### Crystals that contain phosphorus: mean nearest-neighbour distance, maximum zone-centre phonon frequency without LO shift and minimum optical phonon frequency

For 14 crystals that contain phosphorus, we calculated the mean nearest-neighbour distance, maximum zone-centre phonon frequency without LO shift and minimum optical phonon frequency with PBE in VASP, and the results are collected in the table below.

| crystal | mean nearest-neighbour distance (Å) | max. phonon at Γ, no LO shift (cm⁻¹) | min. optical phonon at Γ (cm⁻¹) |
|---|---|---|---|
| NaPSeS (R3m) | 2.628 | 335 | −102 |
| CsPH2O4 (P2_1) | 1.476 | 2737 | 16 |
| Al3Ga3AsP5 (Pmm2) | 2.390 | 440 | 71 |
| Nb2AsP (Cm) | 2.561 | 377 | 138 |
| Sr2P2CCl2 (C2/m) | 2.379 | 1278 | 47 |
| Al5As4P (Imm2) | 2.444 | 411 | 77 |
| Cu2PF (P-4m2) | 2.207 | 396 | −37 |
| GaBPN (P3m1) | 1.786 | 859 | 159 |
| AlGa2In2P5 (R3m) | 2.427 | 434 | 45 |
| CsHf2P2 (I4/mmm) | 2.867 | 319 | 34 |
| Li2AgP (Cmcm) | 2.512 | 401 | −63 |
| Ta2AsP (Imm2) | 2.560 | 375 | 126 |
| BaMg2AsP (P4mm) | 2.703 | 362 | 75 |
| Ga3Sb2P (I-4m2) | 2.563 | 304 | 50 |

Among the crystals listed, the largest mean nearest-neighbour distance is found for CsHf2P2, at 2.867 Å, while CsPH2O4 has the smallest, at 1.476 Å. There is a clear tendency for the maximum zone-centre phonon frequency without LO shift to be lower in crystals whose mean nearest-neighbour distance is larger. Exceptions do occur. AlGa2In2P5 has a larger mean nearest-neighbour distance than Cu2PF (2.427 Å against 2.207 Å), yet its maximum zone-centre phonon frequency without LO shift is higher (434 cm⁻¹ against 396 cm⁻¹).

Imaginary frequencies appear in the table as negative values. Their presence shows that the structure is dynamically unstable in the form considered.